We calculated the formation energy, minimum direct gap and density of 12 crystals that contain indium with r2SCAN+rVV10. The calculations were run in the unnamed plane-wave code, and the results are collected in the table below. The mean atomic mass needs no calculation of this kind, since it is fixed by the formula of each crystal. The calculations say nothing about whether each of these crystals can actually be made, and some of them exist only on paper.

```
crystal,structure,formation energy (eV/atom),minimum direct gap (eV),mean atomic mass (u),density (g/cm³)
Ca2TaInO6,P4/mmm,-2.809,3.3,47.19,5.93
In4As3P,Amm2,-0.353,0.3,89.38,5.41
Ba2TaInO6,P4/mmm,-2.985,2.4,66.64,7.75
In2SeS,Cm,-0.700,1.0,85.17,5.06
Lu3GaInN5,R3m,-1.301,2.0,77.95,10.53
Ga3InTeSe3,P3m1,-0.575,0.8,86.06,5.25
YIn3O6,R3,-2.379,2.7,52.94,6.72
InGeSbS4,R3m,-0.461,0.3,62.49,4.55
Ga2In3As3P2,R3m,-0.354,0.3,77.06,5.15
InBO3,R-3c,-2.339,4.1,34.73,5.54
In4Se3S3,P2/m,-0.722,0.7,79.24,5.41
ScIn2Cu3O6,C2/m,-1.764,1.4,46.77,5.86
```

The highest formation energy in the table belongs to In4As3P (-0.353 eV/atom). The lowest formation energy belongs to Ba2TaInO6 (-2.985 eV/atom). As a rule, crystals with a higher formation energy have a smaller minimum direct gap, though the tendency is not strict. InBO3 and Ba2TaInO6 show an exception. The formation energy is higher for InBO3 (-2.339 eV/atom, against -2.985 eV/atom for Ba2TaInO6), yet the minimum direct gap of InBO3 is larger: 4.1 eV against 2.4 eV.